Summary of net spin moments per atom for crystals that contain palladium

The following table gives the net spin moments per atom of 6 crystals that contain palladium, as calculated in VASP with rev-vdW-DF2. All calculations used structures that had been relaxed beforehand with PBEsol. The mean atomic mass in the table is not a result of the calculations. It follows directly from the formula.

| crystal | structure | mean atomic mass (u) | net moment per atom (μB) |
|---|---|---|---|
| Fe2CoNi3Pd2 | C2/m | 69.9 | 1.24 |
| Co8PdRu | P2/m | 67.9 | 1.31 |
| Co4Pd | I4/mmm | 68.4 | 1.38 |
| Co7Pd | Fmmm | 64.9 | 1.47 |
| Fe3CoNiPd | Amm2 | 65.3 | 1.72 |
| Fe9Pd2Pt | P4/mmm | 75.9 | 2.08 |

The mean atomic mass does not follow the net spin moment per atom in any clear way across this set. Of the crystals in the table, 3 contain iron. Their mean net spin moment per atom is 1.68 μB, while the remaining crystals average 1.39 μB.